Surface energy and mean nearest-neighbour distance of films that contain gallium

The surface energy and mean nearest-neighbour distance of 14 films that contain gallium were calculated with PET-OMAD-S in UPET 0.3.1 and are listed below.

| crystal | crystal structure | film | surface energy (J/m²) | mean nearest-neighbour distance (Å) |
|---|---|---|---|---|
| Al2Ga(100) | C2/m | 14.0 Å | 0.715 | 2.834 |
| Ga2InN3(100) | Cmc2_1 | 9.9 Å | 1.705 | 1.935 |
| Al3GaPN3(11-20) | P3m1 | 8.3 Å | 1.064 | 1.919 |
| LiGaS2(010) | Pna2_1 | 7.9 Å | 0.496 | 2.251 |
| AlGa2P3(100) | Imm2 | 5.8 Å | 0.967 | 2.331 |
| Al2GaSb3(100) | Imm2 | 4.4 Å | 0.518 | 2.613 |
| MgGa2SiN4(100) | I-42m | 6.8 Å | 3.217 | 1.816 |
| GaAlAs2(010) | Pmc2_1 | 20.8 Å | 0.689 | 2.439 |
| GaIn2P3(010) | Imm2 | 12.1 Å | 0.737 | 2.428 |
| GaInSb2(11-20) | R3m | 9.1 Å | 0.431 | 2.689 |
| AlGa2SbAs2(100) | Imm2 | 6.3 Å | 0.639 | 2.489 |
| Ga2SbAs(11-20) | P3m1 | 6.2 Å | 0.491 | 2.483 |
| GaInP2(11-20) | P3m1 | 4.0 Å | 0.586 | 2.345 |
| Ga2O3(0001) | R-3c | 4.5 Å | 1.173 | 1.827 |

Crystals with a larger mean nearest-neighbour distance mostly have a lower surface energy. This does not hold for Al2Ga(100) and LiGaS2(010). The mean nearest-neighbour distance of Al2Ga(100), 2.834 Å, exceeds the 2.251 Å of LiGaS2(010), but the surface energy of Al2Ga(100) is higher: 0.715 J/m² against 0.496 J/m². The highest surface energy belongs to MgGa2SiN4(100), at 3.217 J/m². The lowest belongs to GaInSb2(11-20), at 0.431 J/m². The mean nearest-neighbour distance of MgGa2SiN4(100), 1.816 Å, is close to that of Ga2O3(0001), 1.827 Å. Their surface energies, 3.217 J/m² and 1.173 J/m², are not. The 3 crystals that contain nitrogen have a mean surface energy of 1.995 J/m², the others one of 0.677 J/m².